**Calculated distance to the site's neighbours, maximum gap near the Fermi level and change in volume per atom of tantalum-doped crystals**

For 7 tantalum-doped crystals, we calculated the distance to the site's neighbours, maximum gap near the Fermi level and change in volume per atom with HSE06, using the unnamed code. The results are collected in the table below.

```
crystal    crystal structure                      defect  mean distance to neighbours (Å)  max. gap near the Fermi level (eV)  change in volume (%)
InP                 wurtzite  Ta-doped, cell of 36 atoms                            2.465                                 0.7                 -0.37
Cu2ZnSnS4                I-4  Ta-doped, cell of 32 atoms                            2.357                                 1.0                 -0.62
NbGaO4                  P2/c  Ta-doped, cell of 48 atoms                            1.990                                 4.8                  0.10
GeO2                P4_2/mnm  Ta-doped, cell of 48 atoms                            1.982                                 3.7                  2.45
LiNbO3                   R-3  Ta-doped, cell of 40 atoms                            1.996                                 5.6                  0.14
Ca2Sn3O8                C2/m  Ta-doped, cell of 26 atoms                            2.009                                 3.9                  1.01
SnO2                P4_2/mnm  Ta-doped, cell of 24 atoms                            2.011                                 3.0                  1.12
```

At the top end of the maximum gap near the Fermi level values sits Ta-doped LiNbO3 with 5.6 eV. At the bottom end is Ta-doped InP with 0.7 eV. Broadly, where the maximum gap near the Fermi level is larger, the distance to the site's neighbours is smaller. Compare Ta-doped LiNbO3 and Ta-doped GeO2. Ta-doped LiNbO3 has the larger maximum gap near the Fermi level, 5.6 eV against 3.7 eV, yet the distance to the site's neighbours of Ta-doped LiNbO3, at 1.996 Å, is larger than the 1.982 Å of Ta-doped GeO2.